**Crystals of space group Cmcm and their calculated volume per atom and formation energy**

For 9 crystals of space group Cmcm, the volume per atom and formation energy given here were obtained from PBE calculations carried out with VASP. The mean atomic mass listed in the table is not a result of the calculations but follows directly from the chemical formula. PBE usually gives volumes slightly larger than measured, and so densities slightly too low.

```json
[
  {"crystal": "Al2CoNi", "volume per atom (Å³)": 11.89, "formation energy (eV/atom)": -0.61, "mean atomic mass (u)": 43},
  {"crystal": "Ta3N5", "volume per atom (Å³)": 13.02, "formation energy (eV/atom)": -1.06, "mean atomic mass (u)": 77},
  {"crystal": "Co2Mo3Si3", "volume per atom (Å³)": 13.12, "formation energy (eV/atom)": -0.39, "mean atomic mass (u)": 61},
  {"crystal": "ZrHfMnSi4", "volume per atom (Å³)": 15.96, "formation energy (eV/atom)": -0.59, "mean atomic mass (u)": 62},
  {"crystal": "HoMn2SbC", "volume per atom (Å³)": 16.20, "formation energy (eV/atom)": -0.26, "mean atomic mass (u)": 82},
  {"crystal": "Au2Pd", "volume per atom (Å³)": 16.99, "formation energy (eV/atom)": -0.09, "mean atomic mass (u)": 167},
  {"crystal": "ScGe", "volume per atom (Å³)": 19.34, "formation energy (eV/atom)": -0.83, "mean atomic mass (u)": 59},
  {"crystal": "Nd2Zn3Co2Sn", "volume per atom (Å³)": 19.78, "formation energy (eV/atom)": -0.27, "mean atomic mass (u)": 90},
  {"crystal": "PrMnAl2Sn2", "volume per atom (Å³)": 22.02, "formation energy (eV/atom)": -0.19, "mean atomic mass (u)": 81}
]
```

The formation energy is highest for Au2Pd, at -0.09 eV/atom, and lowest for Ta3N5, at -1.06 eV/atom. There is a general tendency for the formation energy to be higher in crystals whose mean atomic mass is higher. This is not without exceptions. Ta3N5, whose mean atomic mass of 77 u is higher than that of Al2CoNi (43 u), has a formation energy of -1.06 eV/atom, which is lower than the -0.61 eV/atom of Al2CoNi.